## Density and formation energy across crystals of four elements

This page collects the calculated density and formation energy of 12 crystals of four elements, obtained with PBEsol in Quantum ESPRESSO. Calculations like these leave open whether all the crystals can be made. Some of them exist only on paper.

\begin{tabular}{lrr}
\hline
crystal & density (g/cm³) & formation energy (eV/atom) \\
\hline
LaYTi2O6 (Fm-3m) & 6.0 & -3.2025 \\
Sr3NbGaO7 (I4mm) & 5.6 & -2.7822 \\
MgTiPtO4 (Imma) & 6.6 & -2.0436 \\
LiAg3H4F8 (R-3m) & 4.1 & -1.5329 \\
Hf2Nb2VN5 (I4/mmm) & 10.5 & -1.4717 \\
Sc3AlInN5 (Imm2) & 5.3 & -1.4201 \\
Sc3Al3Ga2N8 (Pm) & 4.1 & -1.3388 \\
Ca6Ag6As5P (P-6) & 5.9 & -0.8132 \\
BaGaSnH (P3m1) & 5.8 & -0.5698 \\
AlNi4CuSe8 (F-43m) & 6.2 & -0.3406 \\
Ga3InSb3As (P3m1) & 5.6 & -0.0981 \\
GaAuNCl (R3m) & 8.8 & 0.0741 \\
\hline
\end{tabular}

The highest formation energy belongs to GaAuNCl at 0.0741 eV/atom, the lowest formation energy to LaYTi2O6 at −3.2025 eV/atom. Across these crystals, formation energy and density do not follow each other in any clear way.